# Table of calculated effective electron mass and minimum direct gap for crystals that contain oxygen

All values of effective electron mass and minimum direct gap in the table refer to 12 crystals that contain oxygen and were computed with SIESTA 5.4.2 at the PBE+U level. The geometries were taken from earlier relaxations performed with PBEsol.

```
crystal	structure	electron mass (mₑ)	minimum direct gap (eV)
BaSrTi2O6	Amm2	0.72	2.738
BaSn2PbO6	P4/mmm	0.21	1.664
K2TiO3	Immm	0.99	1.705
KLaHf2O6	Amm2	0.63	3.760
SrCaTi2O6	P4/mmm	0.62	2.666
ZrTiSn2O6	P4/mmm	0.23	1.602
BaSn2PbO6	I4mm	0.20	0.848
Ba2ZrSnO6	P4/mmm	0.39	3.476
Li2WGeO6	P4/m	0.36	2.115
HfGeO4	Cmmm	0.34	1.545
ZrGeO4	P2_1/c	0.52	2.468
BaSrZr2O6	Imm2	0.65	3.584
```

Among the crystals in the table, K2TiO3 has the largest effective electron mass (0.99 mₑ), whereas BaSn2PbO6 (I4mm) has the smallest (0.20 mₑ). In general, a larger effective electron mass goes along with a larger minimum direct gap in this set. For K2TiO3 and Ba2ZrSnO6 the tendency does not hold. With 0.99 mₑ, the effective electron mass of K2TiO3 is larger than the 0.39 mₑ of Ba2ZrSnO6, yet its minimum direct gap, 1.705 eV, is smaller than 3.476 eV. Averaged over the 4 crystals that contain tin, the effective electron mass is 0.26 mₑ, compared with 0.60 mₑ for the others.